Calculations with PET-OMAD-S+D3(BJ) in UPET gave the elastic constant C11, Poisson's ratio and density shown here. The table contains 20 crystals that contain scandium.

```
crystal     structure  C11 (GPa)  Poisson's ratio  density (g/cm³)
ScAsTe2Se         R3m       96.3             0.26            6.231
ScInN2           P3m1      224.6             0.36            5.390
YScAl2N4        P-42m      226.4             0.37            3.959
Sc5In3N8         P3m1      229.2             0.32            5.262
ScAl2GaN4       P-42m      244.8             0.32            4.097
Sc2AlGaN4        P3m1      258.9             0.34            4.114
ScGa5N6          P3m1      303.1             0.31            5.686
YSc2InN4        I-4m2      354.2             0.22            6.027
YSc2In2N5         R3m      357.3             0.25            6.610
Y2Sc2AlN5         R3m      372.8             0.22            5.256
YSc2InN4         P4mm      385.7             0.23            6.017
YSc2N3          P-3m1      396.9             0.19            5.148
ScInN2         P4/mmm      398.9             0.24            6.702
Sc2Ga3InN6      P-3m1      414.6             0.28            6.701
YSc6N7           R-3m      416.8             0.17            4.799
YScAl2N4         R-3m      424.9             0.23            4.950
ScGaN2           R-3m      435.5             0.29            5.894
ScN         rock salt      450.2             0.17            4.518
Sc2Al3GaN6       P3m1      492.2             0.21            4.869
ScAl2GaN4         R3m      504.9             0.21            5.130
```

Sc2Ga3InN6 and YSc6N7 have nearly the same elastic constant C11, at 414.6 GPa and 416.8 GPa. Their values of the Poisson's ratio differ clearly, at 0.28 and 0.17. A higher elastic constant C11 tends to go with a lower Poisson's ratio. The rule does not hold for every pair.

ScGaN2 and YSc2InN4 (I-4m2) form an exception. The elastic constant C11 of ScGaN2 is 435.5 GPa, against 354.2 GPa for YSc2InN4 (I-4m2). The Poisson's ratio of ScGaN2 is 0.29, which is higher than the 0.22 of YSc2InN4 (I-4m2). Another exception is the pair of Sc2AlGaN4 and ScAsTe2Se. Sc2AlGaN4 has the higher elastic constant C11, with 258.9 GPa against 96.3 GPa. Yet the Poisson's ratio of Sc2AlGaN4 is higher, with 0.34 against 0.26.